# A table of crystals of space group Amm2: band gap, effective hole mass, mean nearest-neighbour distance and effective electron mass

The table below lists the band gap, effective hole mass, mean nearest-neighbour distance and effective electron mass of 13 crystals of space group Amm2, all calculated with PBE in VASP.

```
crystal,band gap (eV),hole mass (mₑ),mean nearest-neighbour distance (Å),electron mass (mₑ)
Sr2ZrPbO6,0.68,1.2,2.19,0.263
Sr2Bi2BrClO4,3.24,2.9,2.51,0.642
TaNbTl6O8,1.16,0.6,2.21,0.596
KInH2O2,1.19,0.4,1.44,0.599
Ga4Tl4Te6SeS,0.58,0.6,2.76,0.542
NbInPb2O6,2.68,0.8,2.05,0.800
GeSnC14,1.85,0.4,1.64,0.522
RbNa2S3,1.18,1.9,2.58,0.546
MgZnSi4O10,3.64,3.2,1.75,0.410
MgCd2HgTe4,0.34,0.1,2.85,0.038
Sc2Al2GaInN6,0.74,0.6,2.07,0.307
Sc6AlIn3N10,0.45,0.6,2.21,0.298
Al3InSb4,0.68,0.1,2.72,0.054
```

As a loose trend, the band gap is larger in those crystals whose effective electron mass is larger. One pair that breaks the pattern is TaNbTl6O8 and MgZnSi4O10. Although TaNbTl6O8 has a larger effective electron mass (0.596 mₑ, compared with 0.410 mₑ for MgZnSi4O10), its band gap is smaller (1.16 eV, compared with 3.64 eV). The same thing happens with Ga4Tl4Te6SeS and Sc2Al2GaInN6, whose effective electron masses are 0.542 mₑ and 0.307 mₑ respectively. Despite the larger effective electron mass, Ga4Tl4Te6SeS ends up with a band gap of 0.58 eV, which is smaller than the 0.74 eV of Sc2Al2GaInN6. The 3 crystals that contain aluminium have a mean effective electron mass of 0.220 mₑ, against 0.496 mₑ for the rest.